Table of shear modulus and bulk modulus for crystals of space group Cm

Below are calculated shear modulus and bulk modulus for 12 crystals of space group Cm. Method: PET-OMAD-S, program: UPET 0.3.1. The mean atomic mass column isn't a calculated result. It follows directly from the formula.

| crystal | shear modulus (GPa) | mean atomic mass (u) | bulk modulus (GPa) |
|---|---|---|---|
| Mg4TeS3 | 15 | 40 | 49 |
| Ti2TaNbAl8 | 72 | 49 | 118 |
| WMoSi2Ge2 | 147 | 80 | 193 |
| TaWSi2Ge2 | 130 | 94 | 179 |
| Si3Ge11 | 42 | 63 | 69 |
| Al2Ga2SbAsP2 | 36 | 57 | 67 |
| Al5Ga2InN8 | 98 | 31 | 184 |
| TaNbP2 | 100 | 84 | 189 |
| TaSi3C4 | 115 | 39 | 208 |
| Sc2Al3GaN6 | 151 | 27 | 219 |
| Al3CuAg | 34 | 50 | 99 |
| Mg2ZnPbTe4 | 9 | 104 | 25 |

The highest bulk modulus belongs to Sc2Al3GaN6 (219 GPa), the lowest to Mg2ZnPbTe4 (25 GPa). Bulk modulus and shear modulus tend to move together here. The crystals with a higher bulk modulus mostly show a higher shear modulus.

TaNbP2 and TaWSi2Ge2 go against this. TaNbP2 has the higher bulk modulus of the two (189 GPa against 179 GPa), yet its shear modulus is lower: 100 GPa against 130 GPa. Averaged over the 4 crystals that contain tantalum, the bulk modulus is 174 GPa. For the rest it is 113 GPa.